**Maximum shift of a host atom and defect formation energy for a set of fluorine interstitials**

For 8 fluorine interstitials we calculated the maximum shift of a host atom and defect formation energy with SevenNet-0, using SevenNet, and collected the results in the table below.

| crystal | crystal structure | defect | max. shift of a host atom (Å) | defect formation energy (eV) |
|---|---|---|---|---|
| PbF2 | Pnma | F interstitial, cell of 25 atoms | 1.30 | 2.821 |
| GaN | wurtzite | F interstitial, cell of 37 atoms | 0.12 | 0.377 |
| TiSn3O8 | C222 | F interstitial, cell of 37 atoms | 0.62 | −0.397 |
| Mg2ZnCdO4 | P4/mmm | F interstitial, cell of 33 atoms | 1.24 | −1.109 |
| ZnS | wurtzite | F interstitial, cell of 37 atoms | 0.18 | −1.622 |
| Sn | diamond | F interstitial, cell of 33 atoms | 0.29 | −2.389 |
| Al4BSbAs4 | Imm2 | F interstitial, cell of 31 atoms | 1.15 | −2.952 |
| Si | I-43m | F interstitial, cell of 47 atoms | 0.97 | −3.077 |

We see no clear connection between the maximum shift of a host atom and the defect formation energy of these crystals. The defect formation energy ranges from −3.077 eV for the F interstitial in Si to 2.821 eV for the F interstitial in PbF2.

Only neutral defects are included, and the energies assume atoms are exchanged with the pure elements.